# Table: distance to the site's neighbours and change in volume per atom of magnesium-doped crystals that contain phosphorus

Calculations with MACE-MPA-0 in MACE 0.3.16 gave the distance to the site's neighbours and change in volume per atom listed here. The table holds 10 magnesium-doped crystals that contain phosphorus.

```
crystal     crystal structure                      defect  mean distance to neighbours (Å)  change in volume (%)
Al2AsP                    R3m  Mg-doped, cell of 28 atoms                             2.56                  2.02
GaAlP2                   P3m1  Mg-doped, cell of 36 atoms                             2.50                  1.13
Ga2In6As7P                 Pm  Mg-doped, cell of 32 atoms                             2.61                  0.94
AlGa3P2N2                P3m1  Mg-doped, cell of 32 atoms                             2.20                  0.88
GaBP2                   P-4m2  Mg-doped, cell of 32 atoms                             2.42                  0.71
Al2PN                     R3m  Mg-doped, cell of 28 atoms                             2.04                 -0.25
CdSiP2                  I-42d  Mg-doped, cell of 32 atoms                             2.56                 -0.50
AlGaIn4P6                  Cm  Mg-doped, cell of 48 atoms                             2.53                 -0.51
GaInAsP                   R3m  Mg-doped, cell of 28 atoms                             2.55                 -0.54
InP                 rock salt  Mg-doped, cell of 32 atoms                             2.76                 -0.64
```

In this table, distance to the site's neighbours and change in volume per atom show no clear relation. Mg-doped InP has the largest distance to the site's neighbours, at 2.76 Å. Mg-doped Al2PN has the smallest, at 2.04 Å.

Consider the 4 crystals that contain indium. On average their distance to the site's neighbours is 2.61 Å. The remaining crystals average 2.38 Å. Compare Mg-doped Al2AsP and Mg-doped GaInAsP. The distance to the site's neighbours is almost equal (2.56 Å, 2.55 Å). The change in volume per atom is not (2.02 %, -0.54 %).